# Crystals that contain boron: elastic constant C13, Debye temperature and density of states near the Fermi level

Below are the elastic constant C13, Debye temperature and density of states near the Fermi level for 9 crystals that contain boron. All values were calculated with PBEsol using VASP.

```
crystal    structure  C13 (GPa)  elastic Debye temperature (K)  DOS within 0.2 eV of the Fermi level (states/eV per atom)
In2BSb2As      I-4m2         45                            235                                                       0.12
InB2SbP2        P3m1         54                            388                                                       0.18
CrB3            R-3m        195                           1043                                                       0.20
InBSb2          P3m1         45                            215                                                       0.26
OsB2        P6_3/mmc        249                            613                                                       0.32
Zr2BC         P4/mmm         87                            619                                                       0.35
HfNbB2          R-3m        156                            512                                                       0.37
Zr2BC          P-3m1        155                            588                                                       0.41
Cr2B          I4/mcm        207                            846                                                       0.87
```

A higher elastic constant C13 mostly goes with a higher Debye temperature in this table. OsB2 goes against this tendency. Its elastic constant C13 is higher than that of CrB3 (249 GPa against 195 GPa), yet its Debye temperature, 613 K, is lower than the 1043 K of CrB3. A second exception involves HfNbB2 and Zr2BC (P4/mmm). HfNbB2 has the higher elastic constant C13 (156 GPa against 87 GPa), yet its Debye temperature of 512 K is lower than the 619 K found for Zr2BC (P4/mmm). The 3 crystals that contain indium have a mean elastic constant C13 of 48 GPa. For the others, the mean is 175 GPa.